**Calculated effective hole mass and minimum direct gap of crystals that contain titanium**

Calculations with PBE, performed in GPAW 26.7.0, provide the effective hole mass and minimum direct gap of the 6 crystals that contain titanium gathered in the following table. All calculations start from crystal structures that were first relaxed with LDA. The mean atomic mass simply reflects the formula of each crystal and is not a calculated result.

| crystal | structure | mean atomic mass (u) | hole mass (mₑ) | minimum direct gap (eV) |
|---|---|---|---|---|
| Sc2TiZnO6 | R3 | 29.92 | 1.6 | 3.5 |
| NaTi2BiO6 | P4mm | 42.37 | 0.5 | 2.5 |
| ZrTiSn2S2O4 | I4mm | 50.46 | 0.4 | 1.2 |
| ZrTiGe2O6 | I4mm | 38.03 | 0.6 | 2.5 |
| ZrTiCd2S2O4 | I4mm | 49.20 | 1.1 | 1.0 |
| TiSiN2O | Cc | 23.99 | 2.0 | 2.5 |

The effective hole mass and the mean atomic mass broadly move in opposite directions: where the effective hole mass is larger, the mean atomic mass is usually lower. An example of an exception is provided by ZrTiCd2S2O4 and NaTi2BiO6. The effective hole mass is larger for ZrTiCd2S2O4 (1.1 mₑ) than for NaTi2BiO6 (0.5 mₑ), but the mean atomic mass is higher for ZrTiCd2S2O4, at 49.20 u against 42.37 u. Of all entries, TiSiN2O shows the largest effective hole mass and ZrTiSn2S2O4 the smallest. Averaged over the 3 crystals that contain zirconium, the effective hole mass is 0.7 mₑ, while the remaining crystals average 1.4 mₑ.